Table of minimum direct gap and effective electron mass, calculated with GLLB-SC in GPAW, covering 6 crystals that contain germanium. Before these runs the structures were relaxed with a different method, PBE+D3(BJ). Mean atomic mass comes straight from the formula, not from the calculations. Bear in mind that some of these crystals exist only on paper. Calculations like these do not show whether they can be made.

| crystal | minimum direct gap (eV) | electron mass (mₑ) | mean atomic mass (u) |
|---|---|---|---|
| GePbAsP (R3m) | 0.915 | 0.348 | 96 |
| GeSn3Se4S4 (P3m1) | 1.108 | 0.505 | 73 |
| ZrGeTe4 (Cmc2_1) | 0.504 | 0.298 | 112 |
| Si4GeC7 (P-6) | 1.050 | 0.145 | 22 |
| HfTi2GeO8 (Pmm2) | 4.332 | 0.618 | 40 |
| SiGeAs2Cl2 (C2) | 1.977 | 0.880 | 54 |

There is a general tendency here for a larger minimum direct gap to go with a larger effective electron mass. Si4GeC7 goes against this: its minimum direct gap is larger than that of GePbAsP (1.050 eV against 0.915 eV), yet its effective electron mass of 0.145 mₑ is smaller than the 0.348 mₑ of GePbAsP. Of all entries, SiGeAs2Cl2 shows the largest effective electron mass (0.880 mₑ) and Si4GeC7 the smallest (0.145 mₑ).